Density and mean nearest-neighbour distance in crystals of space group Pna2_1, computed values

Below are 16 crystals of space group Pna2_1. We calculated their density and mean nearest-neighbour distance with PET-MAD-S 1.6, using UPET 0.3.1.

| crystal | density (g/cm³) | mean nearest-neighbour distance (Å) |
|---|---|---|
| CdHgS2 | 6.07 | 2.55 |
| ZnSiN2 | 4.91 | 1.81 |
| BeSiN2 | 3.25 | 1.74 |
| ZnP2 | 3.58 | 2.23 |
| MgGeP2 | 2.96 | 2.38 |
| MoO3 | 4.42 | 1.76 |
| MgGeN2 | 4.41 | 1.91 |
| MgSiN2 | 3.15 | 1.82 |
| MgSiP2 | 2.25 | 2.32 |
| ZnCl2 | 2.92 | 2.27 |
| InAlN2 | 5.55 | 1.95 |
| MgSiAs2 | 3.56 | 2.41 |
| ZnGeN2 | 6.07 | 1.90 |
| CdP2 | 4.13 | 2.29 |
| ScInN2 | 5.20 | 2.12 |
| ZnSnN2 | 6.54 | 2.05 |

The mean nearest-neighbour distance does not tell you much about the density here. We see no clear trend. Compare MgSiP2 and CdP2. The mean nearest-neighbour distance is nearly equal (2.32 Å and 2.29 Å). The density, however, is 2.25 g/cm³ and 4.13 g/cm³. Of all crystals in the table, CdHgS2 has the largest mean nearest-neighbour distance (2.55 Å). BeSiN2 has the smallest mean nearest-neighbour distance (1.74 Å).